Below are substitution energy and distance to the site's neighbours of 16 beryllium-doped crystals. The values come from PET-OMat-S calculations run in UPET 0.3.1.

```
crystal     crystal structure                      defect  substitution energy (eV)  mean distance to neighbours (Å)
Ga3In2AsN4                 P1  Be-doped, cell of 30 atoms                      0.20                           1.8191
SiO2                 P4_2/mnm  Be-doped, cell of 48 atoms                      5.14                           1.8353
IrO2                 P4_2/mnm  Be-doped, cell of 24 atoms                     −2.43                           1.9106
SiC                    P6_3mc  Be-doped, cell of 48 atoms                      3.27                           1.9192
MgO2                     Pa-3  Be-doped, cell of 48 atoms                      1.48                           1.9204
Li3BS3                   Pnma  Be-doped, cell of 28 atoms                      0.08                           2.0166
CdS               zinc blende  Be-doped, cell of 32 atoms                     −0.37                           2.1824
ZnSnP2                  I-42d  Be-doped, cell of 32 atoms                      0.93                           2.2231
GaCuSe2                 I-42d  Be-doped, cell of 40 atoms                     −0.20                           2.2690
MgSiP2                  I-42d  Be-doped, cell of 40 atoms                      0.77                           2.2822
AlGaIn2As4                I-4  Be-doped, cell of 32 atoms                      0.81                           2.3078
Ga2InAs3                 Pmm2  Be-doped, cell of 24 atoms                      0.53                           2.3184
Ga7Sb3As3P                 P1  Be-doped, cell of 28 atoms                      0.38                           2.3682
Ni                        fcc  Be-doped, cell of 27 atoms                     −0.70                           2.4405
ZnTe              zinc blende  Be-doped, cell of 32 atoms                      0.29                           2.4961
Al4In2As5P               P3m1  Be-doped, cell of 36 atoms                      1.04                           2.6248
```

The table gives no clear connection between substitution energy and distance to the site's neighbours.

Defects are neutral, and the pure elements serve as the source and sink for exchanged atoms.